**Computed values of density of states near the Fermi level, volume per atom and density for crystals of four elements**

This table holds calculated density of states near the Fermi level, volume per atom and density for 11 crystals of four elements. I ran the calculations in CP2K at the LDA level. I did not calculate the mean atomic mass. It follows directly from the formula of each crystal.

| crystal | structure | DOS within 0.2 eV of the Fermi level (states/eV per atom) | volume per atom (Å³) | density (g/cm³) | mean atomic mass (u) |
|---|---|---|---|---|---|
| AlBAsN | Pmm2 | 0.20 | 11.85 | 4.438 | 31.7 |
| AlGa3PN3 | P3m1 | 0.06 | 12.97 | 4.948 | 38.6 |
| NaYNi4Si2 | P-6m2 | 0.58 | 15.46 | 5.408 | 50.4 |
| CuTe2C2N2 | C2/m | 0.13 | 19.53 | 4.503 | 53.0 |
| V2Ge2SnC | P3m1 | 0.70 | 16.20 | 6.455 | 63.0 |
| AlInSbN | R3m | 0.21 | 20.83 | 5.532 | 69.4 |
| GaInSbAs | C2/m | 0.37 | 22.05 | 7.177 | 95.3 |
| GaIn2Te2Se | Immm | 0.35 | 25.74 | 6.810 | 105.6 |
| AlGa3Bi3N | Pmm2 | 0.44 | 24.11 | 7.551 | 109.6 |
| Bi4SbIO4 | C2/m | 0.09 | 20.24 | 9.423 | 114.9 |
| AlGa3Bi3As | Pmm2 | 0.05 | 28.35 | 6.869 | 117.3 |

Of the crystals listed, AlGa3Bi3As has the largest volume per atom (28.35 Å³) and AlBAsN the smallest volume per atom (11.85 Å³). The mean atomic mass tends to grow with the volume per atom, with some exceptions. I note GaInSbAs and Bi4SbIO4 as one departure from the rule. The volume per atom of GaInSbAs (22.05 Å³) is larger than that of Bi4SbIO4 (20.24 Å³), and still its mean atomic mass, 95.3 u, is lower than 114.9 u. Separating out the 3 crystals that contain bismuth gives a mean volume per atom of 24.23 Å³ for them and 18.08 Å³ for the rest. Calculations of this kind do not show whether all of these crystals can be made, and some of them exist only on paper.